# Calculated effective electron mass and effective hole mass of crystals of space group P3m1

We calculated the effective electron mass and effective hole mass of 6 crystals of space group P3m1 with rev-vdW-DF2 in VASP 6.6.1. The table collects the results. Structural relaxation was carried out beforehand with r2SCAN. Unlike the other columns, the mean atomic mass follows directly from the formula.

| crystal | mean atomic mass (u) | electron mass (mₑ) | hole mass (mₑ) |
|---|---|---|---|
| MgZn5Te5S | 85 | 0.139 | 0.246 |
| Zn2TeSe | 84 | 0.078 | 0.189 |
| Zn4TeSe2S | 72 | 0.093 | 0.236 |
| Zn2SeS | 60 | 0.134 | 0.314 |
| Ga2InBN4 | 40 | 0.183 | 0.463 |
| Al2BP3 | 26 | 0.351 | 0.345 |

In the table, the largest effective electron mass belongs to Al2BP3 (0.351 mₑ) and the smallest effective electron mass to Zn2TeSe (0.078 mₑ). The crystals with a larger effective hole mass mostly also have a larger effective electron mass. One exception is Zn2SeS, whose effective hole mass (0.314 mₑ) is larger than that of MgZn5Te5S (0.246 mₑ) while its effective electron mass (0.134 mₑ) is smaller than that of MgZn5Te5S (0.139 mₑ).